Overview of the volume per atom, density, elastic constant C33 and elastic constant C11 of crystals of three elements

I computed the volume per atom, density, elastic constant C33 and elastic constant C11 of 11 crystals of three elements at the PET-OMat-S level with UPET, and the table below summarizes the values.

```
crystal   structure  volume per atom (Å³)  density (g/cm³)  C33 (GPa)  C11 (GPa)
CrFePt2      P4/mmm                 13.32           15.523     354.25      270.2
Fe2PdPt      P4/mmm                 13.89           12.346     265.37      297.4
CoNi2Pd2       I4mm                 12.73           10.155     228.84      299.4
TiTaNb2        P4mm                 17.98            9.575     171.67      188.7
Co4SiGe3         R3                 12.07            8.283     294.71      277.7
CsHf2P2      I4/mmm                 30.65            5.979      43.37       53.4
VMoB4         P-6m2                  8.80            5.978     598.25      559.2
ZnSiAs2       I-42d                 22.25            4.540     104.77      108.9
LaTiAl4      P6/mmm                 20.33            4.011      98.67      142.6
Sc4GaN5         R3m                 14.11            3.760     242.63      223.3
Li2VS2        P-4m2                 18.37            2.331      47.86       56.2
```

The elastic constant C11 ranges from 53.4 GPa for CsHf2P2 to 559.2 GPa for VMoB4. There is a general tendency for the elastic constant C11 to be lower when the volume per atom is larger. This does not hold for Fe2PdPt and CrFePt2. Although the volume per atom of Fe2PdPt is larger (13.89 Å³ compared with 13.32 Å³), its elastic constant C11 of 297.4 GPa is higher than the 270.2 GPa of CrFePt2.